## Computed maximum shift of a host atom, defect formation energy and outward shift of the neighbours: point defects in crystals that contain ruthenium

The maximum shift of a host atom, defect formation energy and outward shift of the neighbours shown here for 10 point defects in crystals that contain ruthenium are calculated values. UPET was used, with PET-OMat-S as the method.

| crystal | crystal structure | defect | max. shift of a host atom (Å) | defect formation energy (eV) | mean outward shift of neighbours (Å) |
|---|---|---|---|---|---|
| V15Ru | Pm-3m | V vacancy (site 3 of 4), cell of 31 atoms | 0.06 | 2.662 | -0.1 |
| Ru4Si3Ge | R3 | Ru-on-Ge antisite, cell of 32 atoms | 0.21 | 1.774 | 0.0 |
| Ru | hcp | Ru vacancy, cell of 35 atoms | 0.03 | 2.780 | 0.0 |
| Ni3RuSi8 | Pm-3m | Ni vacancy, cell of 23 atoms | 0.36 | 2.221 | 0.0 |
| Al4CuRu | I422 | Cu-on-Ru antisite, cell of 24 atoms | 0.07 | 1.355 | 0.0 |
| TaCo2Ru | P4/mmm | Co vacancy, cell of 31 atoms | 0.06 | 1.950 | 0.0 |
| Al2Ru | I4/mmm | Al-on-Ru antisite, cell of 27 atoms | 0.05 | 3.909 | 0.0 |
| Al2CoRu | Heusler | Al-on-Ru antisite, cell of 32 atoms | 0.08 | 1.052 | 0.1 |
| Ti2TaNbRu4 | P4/mmm | Ru-on-Ta antisite, cell of 32 atoms | 0.15 | 1.022 | 0.1 |
| YRuBi | half-Heusler | Bi-on-Ru antisite, cell of 24 atoms | 0.36 | -0.325 | 0.3 |

Defect formation energy and maximum shift of a host atom tend to run in opposite directions: where the defect formation energy is higher, the maximum shift of a host atom is mostly smaller. An exception is found for the Ni vacancy in Ni3RuSi8 and the Al-on-Ru antisite in Al2CoRu: the defect formation energy of the Ni vacancy in Ni3RuSi8 is higher (2.221 eV against 1.052 eV), yet its maximum shift of a host atom is larger (0.36 Å against 0.08 Å). The mean maximum shift of a host atom is 0.07 Å for the 3 crystals that contain aluminium and 0.18 Å for all others.

All defects are taken as neutral. Their energies are given for atoms exchanged with the pure elements.